## Calculated volume per atom, density and density of states near the Fermi level of crystals that contain tungsten

Calculations with rVV10 in VASP give the volume per atom, density and density of states near the Fermi level of the 9 crystals that contain tungsten listed in the table below. One column stands apart: the mean atomic mass is fixed by the formula and is not a result of the calculations.

```
crystal	structure	volume per atom (Å³)	mean atomic mass (u)	density (g/cm³)	DOS within 0.2 eV of the Fermi level (states/eV per atom)
WS3	ReO3 type	26.14	70.00	4.447	0.67
WMoSe6	Amm2	25.76	94.20	6.073	0.51
TiWTe2S2	P-6m2	22.53	91.84	6.768	0.69
NbWTe4	P-6m2	27.50	131.19	7.921	0.57
PtWSe4	P2/m	22.75	115.80	8.453	0.56
ReWTe2Se2	P3m1	24.23	130.53	8.947	0.55
WSiGe	I4mm	14.87	94.85	10.594	0.21
WMo	Cmmm	16.30	139.90	14.248	0.54
W7Mo	P-4m2	16.75	172.85	17.135	0.39
```

As a broad tendency, the crystals with the higher density of states near the Fermi level are those with the lower density, but the tendency admits exceptions. Exceptions exist, and PtWSe4 and WMoSe6 provide one. Although PtWSe4 has the higher density of states near the Fermi level of the two, 0.56 states/eV per atom against 0.51 states/eV per atom, its density of 8.453 g/cm³ is higher than that of WMoSe6, 6.073 g/cm³. The density of states near the Fermi level spans a range from 0.21 states/eV per atom for WSiGe up to 0.69 states/eV per atom for TiWTe2S2. A similar density of states near the Fermi level does not mean a similar density, as ReWTe2Se2 and WMo show. Their density of states near the Fermi level is 0.55 states/eV per atom and 0.54 states/eV per atom, their density 8.947 g/cm³ and 14.248 g/cm³.